**Table of elastic constant C12, longitudinal speed of sound, Grüneisen parameter and lattice parameter c: crystals of space group P-3m1 that contain bismuth**

This memo covers 6 crystals of space group P-3m1 that contain bismuth. Their elastic constant C12, longitudinal speed of sound, Grüneisen parameter and lattice parameter c were calculated with VASP 6.6.1 using PBEsol, and the results are tabulated below.

```
crystal   C12 (GPa)  longitudinal speed of sound (km/s)  Grüneisen parameter at 300 K  c (Å)
Bi2SO2         81.2                               4.338                           2.5  6.762
BaMg2Bi2       21.1                               3.294                           1.3  8.168
Ca3Bi2         26.7                               3.132                           1.5  6.919
Sr2CaBi2       26.8                               2.918                           1.5  7.065
Mg3Bi2         35.6                               3.210                           1.6  7.317
CaMg2Bi2       26.3                               3.508                           1.3  7.593
```

Splitting the table, the 3 crystals that contain magnesium give a mean Grüneisen parameter of 1.4 and the others 1.8. There is a general tendency for the elastic constant C12 to be higher where the Grüneisen parameter is larger.